## Computed Poisson's ratio and maximum zone-centre phonon frequency without LO shift of crystals that contain bismuth

Here we have 19 crystals that contain bismuth. Their Poisson's ratio and maximum zone-centre phonon frequency without LO shift were computed with MACE-MPA-0, using MACE.

| crystal | Poisson's ratio | max. phonon at Γ, no LO shift (cm⁻¹) |
|---|---|---|
| GaAuBi2 (P4/mmm) | 0.45 | 87 |
| AgBi3 (Cu3Au type) | 0.43 | 46 |
| Ni3AgBi (P-6m2) | 0.42 | 222 |
| In2CdGeBi4 (I-42m) | 0.38 | 160 |
| GaInBiP (P3m1) | 0.38 | 283 |
| InAu2BiO4 (P-3m1) | 0.37 | 545 |
| LaBi2 (Cmmm) | 0.36 | 105 |
| In4BiSbP2 (R3m) | 0.36 | 278 |
| Hf3Ru3BiAs2 (P3) | 0.34 | 233 |
| YScBi2O6 (R3) | 0.34 | 546 |
| BiAsO4 (Cmmm) | 0.33 | 690 |
| ScFe2BiO6 (R3) | 0.32 | 569 |
| CsNb2BiO7 (P4/mmm) | 0.30 | 874 |
| HfCoBi (half-Heusler) | 0.30 | 219 |
| KSn2BiO6 (Fm-3m) | 0.28 | 820 |
| Ba2FeBiO6 (Fm-3m) | 0.27 | 614 |
| NaLiHf4Bi2O12 (Pm) | 0.27 | 752 |
| Bi2TeO6 (R-3) | 0.25 | 673 |
| LiTbBi (half-Heusler) | 0.24 | 365 |

Of all entries, GaAuBi2 has the highest Poisson's ratio, at 0.45, and LiTbBi the lowest, at 0.24. The maximum zone-centre phonon frequency without LO shift and the Poisson's ratio tend to move in opposite directions: where the maximum zone-centre phonon frequency without LO shift is higher, the Poisson's ratio is mostly lower. Look at InAu2BiO4 and HfCoBi to see that the rule is not strict: InAu2BiO4 has a higher maximum zone-centre phonon frequency without LO shift (545 cm⁻¹ against 219 cm⁻¹), but a higher Poisson's ratio (0.37 against 0.30). The 9 crystals that contain oxygen have a mean Poisson's ratio of 0.30, and the others one of 0.37. Although Ni3AgBi and HfCoBi share nearly the same maximum zone-centre phonon frequency without LO shift, 222 cm⁻¹ and 219 cm⁻¹, their Poisson's ratios of 0.42 and 0.30 are clearly different. Whether all of these crystals can be made is not something these calculations show. A few of them exist only on paper.